Listed below are 13 crystals that contain nitrogen together with their volume per atom and formation energy. These values were obtained from calculations with PBEsol performed in Quantum ESPRESSO.

| crystal | volume per atom (Å³) | formation energy (eV/atom) |
|---|---|---|
| Y3In2N5 (R-3m) | 13.57 | -1.0777 |
| YScAlN3 (Cm) | 11.28 | -1.6069 |
| Al3InAsN3 (Pm) | 14.11 | -0.6990 |
| Zr2Si3GeN8 (R-3m) | 10.27 | -0.9451 |
| WMoN (I-4m2) | 11.83 | -0.3396 |
| Y3Sc2AlN6 (Cm) | 12.33 | -1.7352 |
| YAlN2 (P4/nmm) | 11.82 | -1.3915 |
| Ta2VN3 (P-62m) | 10.64 | -1.3480 |
| Y5AlN6 (P-6m2) | 15.83 | -1.5585 |
| YSc2Al2N5 (R-3m) | 10.63 | -1.6283 |
| GaN (R-3m) | 11.90 | -0.0803 |
| Ta7CrN8 (P-3m1) | 10.30 | -1.0759 |
| Ba2ZnN2 (I4/mmm) | 21.91 | -0.5340 |

The volume per atom ranged from 10.27 Å³ for Zr2Si3GeN8 to 21.91 Å³ for Ba2ZnN2. Within this set of crystals, the volume per atom and the formation energy showed no clear connection. With values of volume per atom of 11.82 Å³ and 11.90 Å³, YAlN2 and GaN were almost alike in this respect, yet their formation energy was clearly different: -1.3915 eV/atom for YAlN2 and -0.0803 eV/atom for GaN.